For 6 oxygen interstitials, the density of states near the Fermi level and defect formation energy given below were calculated with PBE, using Quantum ESPRESSO.

```
crystal  crystal structure                                                                   defect  DOS within 0.4 eV of the Fermi level (states/eV per atom)  defect formation energy (eV)
CuO               P4_2/mmc                                         O interstitial, cell of 33 atoms                                                        0.5                           3.0
TiMoN2               P-6m2                                         O interstitial, cell of 37 atoms                                                        0.3                           2.9
TaC                 I4/mmm  O interstitial, −2% biaxial strain in the (001) plane, cell of 33 atoms                                                        0.3                           2.9
WSi2                I4/mmm                                         O interstitial, cell of 28 atoms                                                        0.2                           2.1
LaRu3C2             P6/mmm                                         O interstitial, cell of 37 atoms                                                        0.4                           0.2
Zr3O                P6_322                                         O interstitial, cell of 25 atoms                                                        0.6                          −5.2
```

Of the crystals listed, the O interstitial in CuO has the highest defect formation energy (3.0 eV) and the O interstitial in Zr3O the lowest (−5.2 eV). The defect formation energy does not vary in any consistent way with the density of states near the Fermi level among these crystals. All defects are neutral, and their energies refer to atoms exchanged with the pure elements.